**Computed values: refractive index and effective hole mass of crystals that contain oxygen**

Below you will find 16 crystals that contain oxygen. Their refractive index and effective hole mass were calculated with PBEsol, and VASP 6.6.1 was the program used.

| crystal | structure | long-wavelength refractive index | hole mass (mₑ) |
|---|---|---|---|
| BaTi2SnO6 | Amm2 | 2.6 | 1.00 |
| ZrTiO4 | P2_1/c | 2.5 | 2.70 |
| Nb2MoO8 | Cmm2 | 2.5 | 2.28 |
| HfTiO4 | I4_1md | 2.5 | 2.17 |
| ZrO2 | fluorite | 2.4 | 0.70 |
| CaLi2PbO4 | I-42m | 2.2 | 3.29 |
| ScGaO3 | R32 | 2.2 | 2.84 |
| SrZn2O3 | Immm | 2.2 | 1.01 |
| ScAlO3 | R-3c | 2.1 | 0.91 |
| Lu2GaInO6 | R3 | 2.1 | 1.94 |
| Hf2SiGeO8 | P2/m | 2.1 | 1.68 |
| AlInO3 | Imma | 2.1 | 1.58 |
| LuScAl2O6 | P-6m2 | 2.1 | 0.87 |
| MgSiO3 | R3c | 1.8 | 1.76 |
| BaCdC2O6 | R-3m | 1.8 | 1.91 |
| SiO2 | Fddd | 1.5 | 2.34 |

A quick scan shows that the effective hole mass ranges from 0.70 mₑ for ZrO2 up to 3.29 mₑ for CaLi2PbO4. Next, look at refractive index against effective hole mass. Here the values do not follow any clear pattern. Of the crystals listed, 3 contain aluminium. Their mean effective hole mass is 1.12 mₑ, while the others have a mean of 1.97 mₑ.